**Table of density and volume per atom for crystals that contain tantalum**

In this exercise we work with 15 crystals that contain tantalum, whose density and volume per atom were computed at the r2SCAN level in VASP 6.6.1.

| crystal | density (g/cm³) | volume per atom (Å³) |
|---|---|---|
| TaNb2W3 (Amm2) | 15.087 | 16.85 |
| TaNbRu2 (P4/mmm) | 12.362 | 15.98 |
| TaAg3 (Cu3Au type) | 11.872 | 17.64 |
| Ta2CrC3 (P-3m1) | 11.829 | 10.53 |
| HfTa2V2C5 (Immm) | 11.029 | 10.57 |
| ZrTaNb2N4 (P3m1) | 9.742 | 10.95 |
| TaNb3C4 (C2/m) | 9.389 | 11.22 |
| LuTaO4 (Immm) | 9.031 | 12.87 |
| TaNb2WO8 (Cmm2) | 8.046 | 11.67 |
| ScTaO4 (P-1) | 7.306 | 10.98 |
| NaTaO3 (R-3c) | 7.070 | 11.83 |
| NaLiTa2O6 (Cmmm) | 6.960 | 11.64 |
| La2ScTaO7 (Cmmm) | 6.518 | 14.26 |
| KSrTaNbO6 (F-43m) | 6.363 | 12.96 |
| Sc3TaO7 (C222_1) | 5.508 | 11.73 |

Reading down the column, TaAg3 has the largest volume per atom, 17.64 Å³, and Ta2CrC3 the smallest, 10.53 Å³. If the crystals are sorted by density, the volume per atom column does not follow in any clear way. For any crystal, the density is the mean atomic mass over the volume per atom. In units of u and Å³, this ratio times 1.6605 gives the density in g/cm³. Splitting the table helps. For the 3 crystals that contain carbon, the mean volume per atom is 10.77 Å³, and for the remaining ones it is 13.28 Å³. For TaAg3 the density is 11.872 g/cm³, for Ta2CrC3 it is 11.829 g/cm³, nearly equal. Their volume per atom, however, is 17.64 Å³ and 10.53 Å³ respectively. Whether every one of these crystals can actually be made is not shown by such calculations. Some exist only on paper.